The table below lists the ionisation energy, electron affinity and minimum direct gap of 12 films with (11-20) faces, calculated with HSE06@PBE in GPAW 26.7.0. Before these calculations were made, the crystal structures had been relaxed with a different method, PBE.

| crystal | crystal structure | film | ionisation energy (eV) | electron affinity (eV) | minimum direct gap (eV) |
|---|---|---|---|---|---|
| MgSiO3(11-20) | R3c | 9.8 Å | 7.82 | 2.567 | 5.248 |
| ZnS(11-20) | P6_3mc | 5.8 Å | 7.01 | 3.271 | 3.743 |
| MgZnO2(11-20) | R3m | 4.9 Å | 6.92 | 3.240 | 3.822 |
| AlN(11-20) | – | 11 Å, Al at the surface | 6.69 | 2.491 | 4.204 |
| ZnCdTe2(11-20) | P3m1 | 4.5 Å | 6.12 | 3.002 | 3.118 |
| GaAlP2(11-20) | R3m | 11.7 Å | 5.98 | 4.056 | 2.434 |
| CdTe(11-20) | wurtzite | 9.3 Å | 5.87 | 3.657 | 2.211 |
| MgGeN2(11-20) | P3m1 | 9.7 Å | 5.77 | 3.910 | 1.856 |
| B2PN(11-20) | P3m1 | 5.8 Å | 5.71 | 4.106 | 1.822 |
| GaAlN2(11-20) | R-3m | 8.9 Å | 5.58 | 4.133 | 1.445 |
| Mg2PCl(11-20) | P3m1 | 9.9 Å | 5.54 | 3.257 | 2.281 |
| AlGa2As3(11-20) | P3m1 | 10.2 Å | 5.46 | 4.022 | 1.759 |

Of the crystals in the table, MgSiO3(11-20) has the highest ionisation energy, 7.82 eV, and AlGa2As3(11-20) the lowest, 5.46 eV. On the whole, crystals with a larger minimum direct gap also tend to have a higher ionisation energy, although the trend is not without exceptions. Looking closely, AlN(11-20) and ZnS(11-20) do not fit the pattern. The minimum direct gap is 4.204 eV for AlN(11-20) and 3.743 eV for ZnS(11-20), while the ionisation energy is 6.69 eV for AlN(11-20) and 7.01 eV for ZnS(11-20), so the ionisation energy of AlN(11-20) is lower. A further exception appears when we compare Mg2PCl(11-20) with MgGeN2(11-20). Although Mg2PCl(11-20) has a larger minimum direct gap than MgGeN2(11-20), 2.281 eV as opposed to 1.856 eV, its ionisation energy is lower, at 5.54 eV compared with 5.77 eV. For the 3 crystals that contain gallium, the mean ionisation energy is 5.67 eV, and for all the others it is 6.38 eV.